Calculated mean nearest-neighbour distance, effective electron mass, effective hole mass and density of crystals of four elements

The table lists the mean nearest-neighbour distance, effective electron mass, effective hole mass and density of 9 crystals of four elements, calculated with rev-vdW-DF2 in VASP 6.6.1.

```
crystal     structure  mean nearest-neighbour distance (Å)  electron mass (mₑ)  hole mass (mₑ)  density (g/cm³)
AlInBN3          Cmcm                                 1.69               0.307            0.90             4.85
AlB3P2N2           Cm                                 1.75               0.464            0.45             3.06
AlB3P2N2        P-6m2                                 1.77               0.334            0.21             2.31
K2CdCl2F2      P4/mmm                                 2.54               0.475            1.16             2.77
PtSn2Se2S4      P-3m1                                 2.57               0.334            1.08             5.96
In4Sb4Se3S         Cm                                 2.69               0.638            0.55             5.16
Sc3GeSbSe7       P3m1                                 2.71               0.936            0.43             4.99
Bi4SeS3Cl4         Pm                                 2.76               0.443            0.81             6.05
Pb4TeSe2S          Cm                                 2.85               0.152            0.20             8.05
```

The density ranges from 2.31 g/cm³ for AlB3P2N2 (P-6m2) to 8.05 g/cm³ for Pb4TeSe2S. The density and the mean nearest-neighbour distance mostly rise together: crystals with a higher density usually show a larger mean nearest-neighbour distance. Compare AlInBN3 and AlB3P2N2 (P-6m2): the first has the higher density, 4.85 g/cm³ against 2.31 g/cm³, but its mean nearest-neighbour distance is smaller, 1.69 Å against 1.77 Å. Among the crystals, 5 contain selenium. Their densities average 6.04 g/cm³, those of the others 3.25 g/cm³.